### Table: band gaps of crystals of space group Pm that contain selenium

For 16 crystals of space group Pm that contain selenium, the table lists band gaps. These are calculated values, obtained with HSE06@PBE in GPAW 26.7.0. The structures had already been relaxed with PBEsol before any of these calculations. The mean atomic masses come straight from the chemical formulae rather than from the calculations.

```
crystal	mean atomic mass (u)	band gap (eV)
Mg4Se3S	45.77	3.7
Zn4SeS3	54.58	3.0
Mg4TeSe2S	51.85	2.7
MgZn7Se8	69.61	2.5
Rb2Se3N2O3	48.39	2.3
Al4TeSeS2	47.33	2.3
MgZn2CdSe4	72.92	2.1
MgZnCd2Se4	78.80	2.0
Mg3CdTe2Se2	74.81	2.0
Zn4Te3Se	90.41	1.7
Zn8Cd2TeSeS8	60.55	1.6
Zn6Cd2TeSeS6	63.50	1.5
Zn3CdTe2Se2	90.21	1.5
Zn2CdHgSe2S2	83.23	1.4
Cd4TeSeS2	90.04	1.1
Pb6Te2Se3S	147.28	0.7
```

If you compare two crystals, the one with the larger band gap usually has the lower mean atomic mass. There are exceptions, such as MgZnCd2Se4 compared with Zn6Cd2TeSeS6. The band gap is larger for MgZnCd2Se4, at 2.0 eV rather than 1.5 eV, and yet the mean atomic mass is higher, at 78.80 u rather than 63.50 u. Split the table into the 6 crystals that contain magnesium and the rest, and the mean band gap is 2.5 eV in the first group and 1.7 eV in the second. Whether all of these crystals can be made is not something calculations like these can settle. Some of them exist only on paper.